Crystals of space group I4/mmm compared by minimum direct gap and mean nearest-neighbour distance

We calculated the minimum direct gap and mean nearest-neighbour distance of 12 crystals of space group I4/mmm with r2SCAN, using the unnamed plane-wave code, and collect the values below. No calculation was needed for the mean atomic mass, which follows from the formula.

```
crystal       minimum direct gap (eV)  mean atomic mass (u)  mean nearest-neighbour distance (Å)
Na4LiBr5                         5.01                 49.84                                2.872
Li2La2Si3O10                     4.25                 31.53                                1.834
Ba3In2Cl2O5                      2.95                 66.04                                2.448
Ba2PbO4                          2.24                 77.98                                2.275
HgPb2Cl6                         2.24                 91.97                                2.740
Zr3TiO8                          2.14                 37.46                                2.145
Mg3Zn2S5                         1.87                 36.40                                2.558
KCuO                             1.70                 39.55                                2.112
HfTi3O8                          1.67                 37.51                                2.097
Sc2AlN3                          0.79                 26.49                                2.086
Pb3SeS2                          0.64                127.45                                2.979
HfGe3O8                          0.22                 43.70                                2.086
```

As the mean atomic mass grows, the mean nearest-neighbour distance tends to grow with it, though not in every case. HfGe3O8 and Mg3Zn2S5 go against this tendency. HfGe3O8 has the higher mean atomic mass (43.70 u against 36.40 u), yet its mean nearest-neighbour distance, 2.086 Å, is smaller than that of Mg3Zn2S5, 2.558 Å. A further exception is Ba2PbO4: its mean atomic mass of 77.98 u is higher than the 49.84 u of Na4LiBr5, yet its mean nearest-neighbour distance (2.275 Å) is smaller than that of Na4LiBr5 (2.872 Å). The mean nearest-neighbour distance is largest for Pb3SeS2 at 2.979 Å and smallest for Li2La2Si3O10 at 1.834 Å.